The table below gives mean nearest-neighbour distance, formation energy and density for 12 crystals of four elements. All values were obtained from PBEsol calculations carried out in VASP 6.6.1. It should be kept in mind that these calculations do not establish whether every crystal listed can be made. Some exist only on paper.

| crystal | mean nearest-neighbour distance (Å) | formation energy (eV/atom) | density (g/cm³) |
|---|---|---|---|
| CuAgRhIr (P3m1) | 2.645 | 0.15 | 13.83 |
| KAu3IN (P3m1) | 2.391 | 0.12 | 7.95 |
| TiFeCoNi (Pmm2) | 2.485 | -0.20 | 7.85 |
| MgGa2SiAs4 (Ama2) | 2.405 | -0.24 | 4.40 |
| Al2CuPt2Ir (P-4m2) | 2.511 | -0.25 | 11.65 |
| Al2Ga3InP6 (P3m1) | 2.369 | -0.41 | 3.70 |
| Ga2HgPb2O6 (R-3m) | 1.938 | -1.08 | 7.66 |
| K2InAgBr6 (Fm-3m) | 2.914 | -1.20 | 4.09 |
| CeCuPbO4 (I4mm) | 2.151 | -1.95 | 7.98 |
| Sc3Hf2N3O4 (Immm) | 2.032 | -2.29 | 6.48 |
| HfGa2MoO8 (Cm) | 1.870 | -2.33 | 5.95 |
| TiSiSnO6 (P1) | 1.718 | -2.44 | 3.66 |

The values of the mean nearest-neighbour distance span a range between TiSiSnO6, at 1.718 Å, and K2InAgBr6, at 2.914 Å. As a rule, though not without exceptions, the crystals with the higher formation energies also show the larger mean nearest-neighbour distances. Compared with K2InAgBr6, KAu3IN has a higher formation energy (0.12 eV/atom versus -1.20 eV/atom) but a mean nearest-neighbour distance that is smaller (2.391 Å versus 2.914 Å), contrary to the general tendency.